### Crystals of space group Pm-3n that contain germanium: density of states near the Fermi level, formation energy and lattice parameter a

The following table holds 6 crystals of space group Pm-3n that contain germanium. For each of them the density of states near the Fermi level, formation energy and lattice parameter a were calculated with PBEsol, and the program used was Quantum ESPRESSO 7.5.

| crystal | DOS within 0.2 eV of the Fermi level (states/eV per atom) | formation energy (eV/atom) | a (Å) |
|---|---|---|---|
| VGe3 | 0.5 | 0.14 | 5.014 |
| Cr3Ge | 0.7 | -0.17 | 4.528 |
| Mo3Ge | 0.5 | -0.20 | 4.904 |
| Hf3Ge | 1.1 | -0.28 | 5.373 |
| Nb3Ge | 1.4 | -0.33 | 5.106 |
| V3Ge | 1.5 | -0.39 | 4.704 |

On the whole, the density of states near the Fermi level is lower where the formation energy is higher, although this is a tendency and not a strict rule. One exception: Cr3Ge has a higher formation energy than Mo3Ge (-0.17 eV/atom against -0.20 eV/atom), while its density of states near the Fermi level is higher (0.7 states/eV per atom against 0.5 states/eV per atom).